Results for crystals that contain titanium, basal-plane Drude plasma energy, basal-plane product of resistivity and mean free path, density of states near the Fermi level and mean nearest-neighbour distance

For 6 crystals that contain titanium I computed the basal-plane Drude plasma energy, basal-plane product of resistivity and mean free path, density of states near the Fermi level and mean nearest-neighbour distance with r2SCAN in the unnamed plane-wave code, and the results are collected in the table below.

<table>
<tr><th>crystal</th><th>basal-plane Drude plasma energy (eV)</th><th>basal-plane product of resistivity and mean free path (×10⁻¹⁶ Ω m²)</th><th>DOS within 0.2 eV of the Fermi level (states/eV per atom)</th><th>mean nearest-neighbour distance (Å)</th></tr>
<tr><td>TiPd2 (I4/mmm)</td><td>5.006</td><td>9.2</td><td>0.639</td><td>2.669</td></tr>
<tr><td>TiAl2Ru3 (P4/mmm)</td><td>6.284</td><td>7.7</td><td>0.624</td><td>2.604</td></tr>
<tr><td>Ti2NbC2N (I4mm)</td><td>6.253</td><td>8.5</td><td>0.341</td><td>2.128</td></tr>
<tr><td>TiWN (R3m)</td><td>4.766</td><td>10.3</td><td>0.557</td><td>2.092</td></tr>
<tr><td>Ti2C (CdI2 type)</td><td>3.869</td><td>11.5</td><td>0.702</td><td>2.113</td></tr>
<tr><td>TiMoGe2 (P4mm)</td><td>6.010</td><td>8.9</td><td>0.449</td><td>2.669</td></tr>
</table>

The basal-plane product of resistivity and mean free path is largest for Ti2C, at 11.5 ×10⁻¹⁶ Ω m², and smallest for TiAl2Ru3, at 7.7 ×10⁻¹⁶ Ω m². The ranking by basal-plane product of resistivity and mean free path is the precise reverse of the ranking by basal-plane Drude plasma energy here.